Maximum shift of a host atom, defect formation energy and outward shift of the neighbours in point defects in crystals that contain platinum

This table gives calculated values of the maximum shift of a host atom, defect formation energy and outward shift of the neighbours for 18 point defects in crystals that contain platinum. The calculations were carried out with PET-OMAD-S in UPET.

| crystal | crystal structure | defect | max. shift of a host atom (Å) | defect formation energy (eV) | mean outward shift of neighbours (Å) |
|---|---|---|---|---|---|
| PdPt3S4 | Fmmm | Pd-on-Pt antisite (site 2 of 2), cell of 24 atoms | 0.01 | 0.10 | 0.00 |
| CuPt | R-3m | Cu vacancy, cell of 31 atoms | 0.02 | 0.87 | -0.02 |
| PtRu3 | Cu3Au type | Pt-on-Ru antisite, cell of 32 atoms | 0.03 | -0.03 | 0.03 |
| Al6Pt3Ir | P3m1 | Pt vacancy (site 1 of 3), cell of 29 atoms | 0.07 | 3.09 | -0.02 |
| Ba2AuPtAs2 | P-6m2 | Au-on-Pt antisite, cell of 24 atoms | 0.08 | 0.06 | 0.08 |
| PdPtSi | half-Heusler | Si vacancy, cell of 23 atoms | 0.09 | 2.34 | -0.03 |
| CdPt5As | P4/mmm | Cd-on-As antisite, cell of 28 atoms | 0.10 | 2.08 | 0.10 |
| LiMgPt4 | P-6 | Pt-on-Mg antisite, cell of 36 atoms | 0.10 | 1.61 | -0.02 |
| PtTe | R-3m | Te vacancy, −1% biaxial strain in the (0001) plane, cell of 27 atoms | 0.18 | 2.36 | -0.07 |
| PtIrSi2 | P2_1/m | Pt vacancy, cell of 31 atoms | 0.22 | 2.50 | -0.06 |
| PtBiTe | P2_13 | Te-on-Pt antisite, cell of 24 atoms | 0.26 | 2.19 | 0.22 |
| ZrPtGe2 | Pmn2_1 | Pt-on-Ge antisite (9-fold site), cell of 32 atoms | 0.27 | -0.08 | -0.02 |
| Li4Pd3Pt3B2 | P2_1 | B vacancy (site 1 of 2), cell of 23 atoms | 0.27 | 1.10 | -0.10 |
| PdPtSiGe | Pmc2_1 | Pd vacancy, cell of 31 atoms | 0.31 | 2.01 | -0.08 |
| ScTaGa2Pt2 | Pmc2_1 | Ga-on-Sc antisite, cell of 24 atoms | 0.32 | 2.43 | -0.03 |
| BaPtSi3 | I4mm | Pt vacancy, cell of 24 atoms | 0.33 | 3.52 | 0.14 |
| Pt2TeSe3 | – | Te-on-Pt antisite (next to 3 Se and 3 Te), sheet, cell of 24 atoms | 0.36 | 1.40 | 0.24 |
| BaZnGaPt | R3m | Ba vacancy, cell of 31 atoms | 0.73 | 2.04 | -0.03 |

In this table, the defect formation energy and the outward shift of the neighbours show no clear relation to each other.

Each defect is taken to be neutral, and its energy is computed for atoms exchanged with the pure elements.